## Computed mean nearest-neighbour distance, work function and surface energy of selected films with (010) faces

We computed the mean nearest-neighbour distance, work function and surface energy of 17 films with (010) faces with PBE in VASP. The values are listed below.

\begin{tabular}{lrrrrr}
\hline
crystal & crystal structure & film & mean nearest-neighbour distance (Å) & work function (eV) & surface energy (J/m²) \\
\hline
Zr2NbN3(010) & Immm & 6.8 Å & 2.1886 & 2.5 & 1.315 \\
Hf3CN2(010) & Immm & 6.9 Å & 2.2211 & 2.5 & 1.567 \\
CaLa5(010) & C2/m & 5.6 Å & 3.5808 & 2.8 & 0.791 \\
Hf5NbC6(010) & C2/m & 14.7 Å & 2.2359 & 3.4 & 3.479 \\
HfTiSi2(010) & P2\_1/m & 7.4 Å & 2.5019 & 3.7 & 1.851 \\
TiNbSi2(010) & Immm & 6.8 Å & 2.5880 & 3.8 & 1.302 \\
SrZrGaSb(010) & Amm2 & 4.2 Å & 2.8741 & 3.8 & 1.064 \\
TiNbAl6(010) & C2/m & 3.8 Å & 2.6652 & 4.2 & 1.869 \\
Al2CoCu(010) & Pmc2\_1 & 10.2 Å & 2.4481 & 4.4 & 1.576 \\
NiPtSn2(010) & Pnnm & 3.5 Å & 2.5953 & 4.4 & 0.928 \\
AgMo4(010) & Fmmm & 8.8 Å & 2.6316 & 4.4 & 2.136 \\
RuAs4(010) & P2\_1/c & 5.1 Å & 2.4404 & 4.5 & 0.639 \\
Fe3CoNi2(010) & C2/m & 7.2 Å & 2.4482 & 4.6 & 2.354 \\
AlCuPt(010) & Ima2 & 9.8 Å & 2.4293 & 4.6 & 1.314 \\
Si2C(010) & C2/m & 6.5 Å & 1.7510 & 4.6 & 1.406 \\
GaPd2(010) & Pnma & 6.2 Å & 2.5519 & 4.6 & 1.328 \\
Pd3Pt2(010) & Immm & 7.9 Å & 2.7355 & 5.3 & 1.649 \\
\hline
\end{tabular}

The mean nearest-neighbour distance is largest for CaLa5(010) (3.5808 Å) and smallest for Si2C(010) (1.7510 Å). We find no clear connection between the mean nearest-neighbour distance and the surface energy for these crystals.